For 6 crystals that contain germanium we computed the volume per atom, Debye temperature and elastic constant C13 at the SevenNet-l3i5 level in SevenNet 0.13.0. The results are given in the following table.

```
crystal      structure  volume per atom (Å³)  elastic Debye temperature (K)  C13 (GPa)
MgBeGe2As4         I-4                22.910                         251.06       47.6
GeSnSe2         P4/mmm                25.510                         251.86       14.3
Si3Ge5Sn2        I-4m2                24.588                         274.28       50.5
Hf3Co3SiGe2        P-6                14.959                         311.21      143.1
Ni5GeAs         P4/mmm                12.277                         359.48      147.0
GeCO4              I-4                11.446                         470.14       47.2
```

The volume per atom is largest for GeSnSe2 (25.510 Å³) and smallest for GeCO4 (11.446 Å³). Broadly speaking, the crystals whose volume per atom is larger are the ones whose Debye temperature is lower. The trend does not hold for GeSnSe2 and MgBeGe2As4. The volume per atom is 25.510 Å³ for GeSnSe2 and 22.910 Å³ for MgBeGe2As4, while the Debye temperature is 251.86 K for GeSnSe2, which is higher than the 251.06 K of MgBeGe2As4.